Here 18 films that contain tellurium are compared by their ionisation energy, band gap and electron affinity, each value calculated with LDA as implemented in SIESTA 5.4.2. All geometries come from an earlier relaxation with r2SCAN.

| crystal | crystal structure | film | ionisation energy (eV) | band gap (eV) | electron affinity (eV) |
|---|---|---|---|---|---|
| Pb4TeSeS2(100) | C2/m | 7.0 Å | 5.297 | 0.4 | 4.9 |
| MgTe(001) | rock salt | 11.9 Å | 5.221 | 0.7 | 4.5 |
| Sc2GeTe3Se(010) | Imm2 | 8.7 Å | 4.725 | 0.3 | 4.4 |
| Pb2TeSe(110) | P4mm | 9.5 Å | 4.896 | 0.6 | 4.3 |
| CdHg2Te3(11-20) | P3m1 | 9.2 Å | 5.315 | 1.0 | 4.3 |
| Ge4SnTe4Se(11-20) | R3m | 8.4 Å | 5.010 | 0.8 | 4.3 |
| GeSnSb2Te5(010) | Cm | 12.4 Å | 4.775 | 0.6 | 4.2 |
| MgCd4Te4S(010) | Cm | 9.1 Å | 5.717 | 1.7 | 4.0 |
| ZnCd4Te4Se(11-20) | R3m | 6.7 Å | 5.560 | 1.5 | 4.0 |
| MgZn2Cd2Te5(11-20) | R3m | 8.9 Å | 5.507 | 1.8 | 3.7 |
| Mg2Zn2CdTe5(010) | Imm2 | 8.9 Å | 5.643 | 2.0 | 3.7 |
| ZnCdTe2(11-20) | P3m1 | 6.6 Å | 5.675 | 2.0 | 3.6 |
| MgHgTe2(11-20) | R3m | 4.6 Å | 5.700 | 2.2 | 3.5 |
| TlAgTe(010) | Pnma | 4.8 Å | 3.940 | 0.5 | 3.5 |
| Pb2TeS(11-20) | R-3m | 4.4 Å | 4.861 | 1.4 | 3.5 |
| Zn2HgTe3(11-20) | P3m1 | 4.4 Å | 5.563 | 2.1 | 3.4 |
| SnPb4TeS4(11-20) | R3m | 4.2 Å | 4.681 | 1.3 | 3.4 |
| MgZnCd3Te5(11-20) | R3m | 4.5 Å | 5.660 | 2.4 | 3.3 |

At the top of the range stands MgZnCd3Te5(11-20), with a band gap of 2.4 eV. At the bottom stands Sc2GeTe3Se(010), with 0.3 eV. If the rows are compared pairwise, the one with the higher ionisation energy usually also has the larger band gap. Compare Pb4TeSeS2(100) with SnPb4TeS4(11-20). With 5.297 eV against 4.681 eV, Pb4TeSeS2(100) has the higher ionisation energy, and still its band gap is smaller: 0.4 eV against 1.3 eV. MgCd4Te4S(010) and Zn2HgTe3(11-20) do not follow the tendency either. Here MgCd4Te4S(010) has the higher ionisation energy, at 5.717 eV against 5.563 eV for Zn2HgTe3(11-20), while its band gap is smaller, with 1.7 eV against 2.1 eV.